# Formation energy, bulk modulus and mean nearest-neighbour distance of crystals that contain zirconium

We used UPET 0.3.1 with PET-MAD-S 1.6 to calculate the formation energy, bulk modulus and mean nearest-neighbour distance of 18 crystals that contain zirconium, and the table summarizes what came out.

| crystal | structure | formation energy (eV/atom) | bulk modulus (GPa) | mean nearest-neighbour distance (Å) |
|---|---|---|---|---|
| ZrHfN2 | P6_3/mmc | −2.000 | 216.6 | 2.258 |
| Zr4HfNb2N7 | C2/m | −1.728 | 222.7 | 2.249 |
| ZrHfNbN3 | Imm2 | −1.690 | 230.9 | 2.235 |
| ZrHfTi2S8 | P1 | −1.503 | 96.4 | 2.450 |
| CaZrTe3 | Pnma | −1.316 | 43.8 | 2.951 |
| ZrMoN2 | C2/m | −1.105 | 247.4 | 2.192 |
| ZrMoN2 | Pnnm | −1.090 | 280.1 | 2.235 |
| ZrSnSe2S2 | Cm | −1.050 | 39.6 | 2.613 |
| Zr5Hf3Si8 | Pm | −0.942 | 132.1 | 2.575 |
| ZrHf2PC | R3m | −0.929 | 131.1 | 2.407 |
| ZrHfSiGe | Pmn2_1 | −0.844 | 128.3 | 2.620 |
| ZrHf2AsC | R3m | −0.787 | 123.1 | 2.456 |
| Zr2Nb2Si3Ge | Pm | −0.764 | 151.8 | 2.554 |
| Zr3HfRe8 | P3m1 | −0.417 | 152.2 | 2.744 |
| ZrGa2Cu | P4/nmm | −0.378 | 101.2 | 2.660 |
| ZrTaSi2 | Cmmm | −0.359 | 131.7 | 2.618 |
| Zr4GeBi7 | Pm | −0.351 | 75.8 | 3.023 |
| ZrTaW2Si8 | C222 | −0.303 | 166.6 | 2.563 |

Across the table, the bulk modulus ranges from 39.6 GPa for ZrSnSe2S2 to 280.1 GPa for ZrMoN2 (Pnnm). On the whole, crystals with a larger mean nearest-neighbour distance tend to have a lower bulk modulus, although the trend is not without exceptions.

Zr3HfRe8 and ZrHfTi2S8 go against this tendency: with a mean nearest-neighbour distance of 2.744 Å, Zr3HfRe8 exceeds ZrHfTi2S8 (2.450 Å) in this respect, yet its bulk modulus, 152.2 GPa, is higher than that of ZrHfTi2S8, 96.4 GPa. ZrTaW2Si8 and ZrHf2PC also go against the tendency: ZrTaW2Si8 has the larger mean nearest-neighbour distance (2.563 Å against 2.407 Å), yet its bulk modulus is higher than that of ZrHf2PC (166.6 GPa against 131.1 GPa). The mean bulk modulus is 239.5 GPa among the 5 crystals that contain nitrogen and 113.4 GPa among those that do not.